# A table of minimum direct gaps for crystals of three elements

Here we summarize HSE06 calculations in VASP 6.6.1 of the minimum direct gaps for 19 crystals of three elements. We took the structures as relaxed with r2SCAN and did not relax them again. Unlike the other columns, the mean atomic mass is taken from the formula rather than calculated.

```
crystal	structure	mean atomic mass (u)	minimum direct gap (eV)
Ca3PbF8	Pm-3m	39.95	7.092
Zr3HfO8	R-3m	48.35	5.380
MgCN2	P6_3/mmc	16.08	5.365
LiNbO3	cubic perovskite	29.57	3.658
Si2PN3	P2_1	21.53	3.515
ScSbO4	Cmmm	38.45	3.382
Mg3Cd2O5	Immm	37.77	3.362
Ba3SeS2	P-3m1	92.51	3.182
Mg4Se3S	P-6m2	45.77	3.166
SrCa2P2	P-3m1	45.94	2.756
MgZn3Se4	P3m1	67.04	2.590
Y2AlN3	Immm	41.14	2.302
Sr2PdO3	Immm	54.94	2.266
LuInN2	I4_1/amd	79.45	2.238
Sc3InN4	I4/mmm	38.21	1.800
ZrInAu	half-Heusler	134.34	0.888
KCdSb	P4/nmm	91.09	0.428
Ga4Sb3As	Amm2	89.89	0.214
In5Sb2As3	I-4m2	104.24	0.191
```

Crystals with a higher mean atomic mass mostly have a smaller minimum direct gap, though the trend is not strict. Compare Ba3SeS2 and Sc3InN4. The mean atomic mass is higher for Ba3SeS2 (92.51 u against 38.21 u), but the minimum direct gap of Ba3SeS2 is larger (3.182 eV against 1.800 eV), contrary to the trend. Taking only the 4 crystals that contain antimony, the mean minimum direct gap is 1.054 eV. The remaining crystals average 3.304 eV. The minimum direct gap is largest for Ca3PbF8, with 7.092 eV, and smallest for In5Sb2As3, with 0.191 eV.